Below, the density of states near the Fermi level and maximum atomic spin moment of 13 point defects in crystals that contain aluminium are shown. These values were obtained from LDA calculations in SIESTA. Relaxation of the structures was done beforehand, with PBEsol.

| crystal | crystal structure | defect | DOS within 0.4 eV of the Fermi level (states/eV per atom) | max. spin moment of an atom (μB) |
|---|---|---|---|---|
| TiTaAl3Co3 | P-4m2 | Ti-on-Ta antisite, cell of 32 atoms | 1.04 | 0.008 |
| Al5CoW2 | P4/mmm | Ga-doped, cell of 32 atoms | 0.53 | 1.159 |
| AlFe3 | Fm-3m | 25% Sn | 0.96 | 2.415 |
| Al2CuRu | Cmme | Co-doped, cell of 32 atoms | 0.54 | 0.856 |
| MnAlGe | P4/nmm | 25% Co | 0.58 | 1.440 |
| Al4Co3Ni2Ru3 | P2/m | 16.7% Pd | 1.03 | 0.399 |
| Ti3AlCu6 | Amm2 | 8.33% Co | 0.68 | 0.001 |
| Al4Co2NiIr | Pmmm | 25% Cu | 0.45 | 0.001 |
| TaAlCo2 | Heusler | Sn-doped, cell of 32 atoms | 0.84 | 0.643 |
| AlCo | CsCl type | Ru-doped, cell of 32 atoms | 0.66 | 0.993 |
| Al | hcp | Mn-doped, cell of 48 atoms | 0.43 | 2.357 |
| AlFeCo2 | P4/mmm | 25% Mo | 0.84 | 2.600 |
| Al2Co | CdI2 type | Al-on-Co antisite, cell of 27 atoms | 0.64 | 0.002 |

For these crystals, the maximum atomic spin moment cannot be told from the density of states near the Fermi level. No clear relation is found.